# Table of mean nearest-neighbour distances for crystals of space group C2

Calculated mean nearest-neighbour distances for 18 crystals of space group C2. Method PBE, program VASP. The mean atomic mass needs no calculation and is given from the formula.

\begin{tabular}{lrr}
\hline
crystal & mean nearest-neighbour distance (Å) & mean atomic mass (u) \\
\hline
LaNb2AlO8 & 1.92 & 40 \\
LaTa2AlSe8 & 2.53 & 97 \\
CoCu2SnTe4 & 2.59 & 102 \\
SiSn3S8 & 2.30 & 53 \\
LuYTa2O8 & 1.97 & 63 \\
ZrHf2CN2 & 2.27 & 81 \\
ScInSi2O7 & 1.73 & 30 \\
LaLuTa2O8 & 1.98 & 67 \\
Ga5Sb2As3 & 2.53 & 82 \\
SiSn2CO8 & 1.60 & 34 \\
RbLiBi2O4 & 2.18 & 72 \\
Na6TaNbO16 & 1.78 & 28 \\
Zr3Hf5Si8 & 2.58 & 87 \\
GeCO4 & 1.47 & 25 \\
TiSiO4 & 1.67 & 23 \\
YTiTa2O8 & 1.97 & 52 \\
Si4GeSnO12 & 1.66 & 28 \\
Zr6Hf2C3N5 & 2.29 & 63 \\
\hline
\end{tabular}

CoCu2SnTe4 has the largest mean nearest-neighbour distance in the table, 2.59 Å. GeCO4 has the smallest, 1.47 Å. In most rows a larger mean nearest-neighbour distance goes with a higher mean atomic mass.

Exception: SiSn3S8 has the larger mean nearest-neighbour distance (2.30 Å vs 1.98 Å for LaLuTa2O8), but its mean atomic mass is lower (53 u vs 67 u). Another exception: the mean nearest-neighbour distance of Na6TaNbO16 is larger than that of SiSn2CO8 (1.78 Å vs. 1.60 Å), yet the mean atomic mass of Na6TaNbO16 is lower (28 u vs. 34 u).